Calculated ionisation energy, electron affinity and band gap for films that contain tellurium

Entries: 11 films that contain tellurium. Columns: ionisation energy, electron affinity and band gap, as calculated with LDA in SIESTA 5.4.2. Structures were relaxed beforehand with PBEsol.

| crystal | crystal structure | film | ionisation energy (eV) | electron affinity (eV) | band gap (eV) |
|---|---|---|---|---|---|
| YInTeSe(11-20) | R3m | 6.3 Å | 4.5 | 3.35 | 1.12 |
| Pb5Te2S3(11-20) | R-3m | 4.3 Å | 4.8 | 3.42 | 1.38 |
| Pb2TeS(11-20) | R-3m | 8.7 Å | 4.8 | 3.83 | 1.01 |
| Zn4HgTe2Se3(11-20) | R3m | 6.2 Å | 5.6 | 3.90 | 1.72 |
| Al2TeC(11-20) | R3m | 10.8 Å | 4.6 | 4.07 | 0.52 |
| GaTlTe2(101) | I4/mcm | 7.9 Å | 4.9 | 4.09 | 0.81 |
| YAgTe2(100) | P-42_1m | 3.5 Å | 5.0 | 4.29 | 0.71 |
| Hg4TeSeS2(010) | Cm | 8.6 Å | 5.4 | 4.46 | 0.94 |
| MnZnCdTe3(010) | Imm2 | 8.8 Å | 4.9 | 4.58 | 0.35 |
| CdCu2SiTe4(100) | I-42m | 15.2 Å | 5.3 | 4.75 | 0.55 |
| Na2CdSnTe4(100) | I-42m | 12.3 Å | 5.6 | 4.84 | 0.72 |

Where the ionisation energy is higher, the electron affinity is larger in most cases. Zn4HgTe2Se3(11-20) and MnZnCdTe3(010) run against this: Zn4HgTe2Se3(11-20) has the higher ionisation energy (5.6 eV against 4.9 eV), yet its electron affinity is smaller, 3.90 eV against 4.58 eV.